### Table of formation energy, density and mean nearest-neighbour distance for crystals that contain mercury

Using VASP with r2SCAN, formation energy, density and mean nearest-neighbour distance were calculated for 12 crystals that contain mercury. The table gives the results. Mean atomic mass follows from the chemical formula alone and is given for comparison.

| crystal | structure | mean atomic mass (u) | formation energy (eV/atom) | density (g/cm³) | mean nearest-neighbour distance (Å) |
|---|---|---|---|---|---|
| Mg3HgSe2S2 | Pmm2 | 61.95 | −1.21 | 4.1 | 2.503 |
| K2HgO2 | I4/mmm | 62.16 | −1.20 | 4.8 | 2.250 |
| Zn3Cd2HgS6 | P1 | 67.83 | −0.78 | 5.0 | 2.386 |
| Zn5Hg3SeS7 | P3m1 | 77.00 | −0.64 | 5.7 | 2.383 |
| CdHgAs2P2 | C2 | 87.47 | −0.04 | 6.0 | 2.420 |
| GaCuHg2Se3S | Cm | 100.43 | −0.40 | 6.8 | 2.421 |
| Cu2HgGeTe4 | Aem2 | 113.84 | −0.10 | 6.5 | 2.589 |
| MgHg3Te2S2 | P3m1 | 118.17 | −0.49 | 6.6 | 2.627 |
| Mg2ZnCd2Hg3Te8 | Cm | 122.59 | −0.54 | 6.0 | 2.768 |
| Hg2ICl | I4mm | 140.88 | −0.54 | 7.0 | 2.561 |
| CdHg2SnTe4 | Pmmm | 142.84 | −0.20 | 8.2 | 3.060 |
| CdHg3Te3Se | Cm | 146.99 | −0.30 | 7.2 | 2.769 |

At 3.060 Å, the mean nearest-neighbour distance of CdHg2SnTe4 is the largest in the set, while K2HgO2 sits at the bottom with 2.250 Å. In general, mean atomic mass and mean nearest-neighbour distance go up together here, with a few departures. Zn5Hg3SeS7 and Mg3HgSe2S2 go against this: Zn5Hg3SeS7 has the higher mean atomic mass (77.00 u against 61.95 u), yet its mean nearest-neighbour distance is smaller, 2.383 Å against 2.503 Å.

Some of these crystals exist only on paper. Calculations like these cannot say which ones can be made.